# Band gaps of crystals of three elements

We calculated the band gaps of 7 crystals of three elements. The method was GLLB-SC. The calculations ran in GPAW 26.7.0. Structure relaxation was done separately, with PBE+D3(BJ). The column with the mean atomic mass needs no calculation. The formula determines it.

<table>
<tr><th>crystal</th><th>mean atomic mass (u)</th><th>band gap (eV)</th></tr>
<tr><td>ZrHfCl8 (P2)</td><td>55.33</td><td>6.06</td></tr>
<tr><td>Zr2Br5Cl3 (P1)</td><td>68.83</td><td>4.76</td></tr>
<tr><td>SiSeS (Ima2)</td><td>46.37</td><td>3.67</td></tr>
<tr><td>WMoS4 (Pmma)</td><td>68.01</td><td>1.21</td></tr>
<tr><td>Sn2Se3S (P-3m1)</td><td>84.40</td><td>1.15</td></tr>
<tr><td>TiSnS4 (P-3m1)</td><td>49.14</td><td>0.90</td></tr>
<tr><td>HfTiS4 (P2/m)</td><td>59.10</td><td>0.67</td></tr>
</table>

No crystal in the table has a band gap above that of ZrHfCl8, which is 6.06 eV. No crystal has one below that of HfTiS4, which is 0.67 eV. The mean atomic mass does not tell us much about the band gap here. The mean atomic mass of Zr2Br5Cl3 is 68.83 u, close to the 68.01 u of WMoS4. Yet the band gap of Zr2Br5Cl3 is 4.76 eV, while that of WMoS4 is 1.21 eV.